The data set covers 10 crystals of three elements. For each crystal it gives density of states near the Fermi level, band gap, formation energy and volume per atom, calculated with SCAN using VASP.

\begin{tabular}{lrrrr}
\hline
crystal & DOS within 0.2 eV of the Fermi level (states/eV per atom) & band gap (eV) & formation energy (eV/atom) & volume per atom (Å³) \\
\hline
Zr2PdSb3 (P-4m2) & 0.50 & 0.00 & -0.6749 & 22.128 \\
Ge2Sn5C3 (P3m1) & 0.17 & 0.00 & 0.6940 & 21.049 \\
GeSn4C3 (Amm2) & 0.08 & 0.00 & 0.8383 & 19.082 \\
Hf2Al3Ir (R-3m) & 0.54 & 0.00 & -0.8208 & 16.249 \\
Ti2Al6Mo (C222) & 0.87 & 0.00 & -0.1777 & 15.998 \\
TiNbSi2 (Pmmm) & 0.51 & 0.00 & -0.4455 & 15.126 \\
As2SeO2 (I4/mmm) & 0.04 & 0.00 & -0.5185 & 14.170 \\
IrRuSi2 (P4/mmm) & 0.55 & 0.00 & -0.5242 & 12.514 \\
GaH2F (P4/mmm) & 0.05 & 0.00 & -0.7483 & 11.149 \\
TaWC2 (P4/mmm) & 0.38 & 0.00 & -0.1164 & 10.627 \\
\hline
\end{tabular}

The volume per atom ranges from 10.627 Å³ for TaWC2 to 22.128 Å³ for Zr2PdSb3. Knowing the formation energy of a crystal here says little about its volume per atom.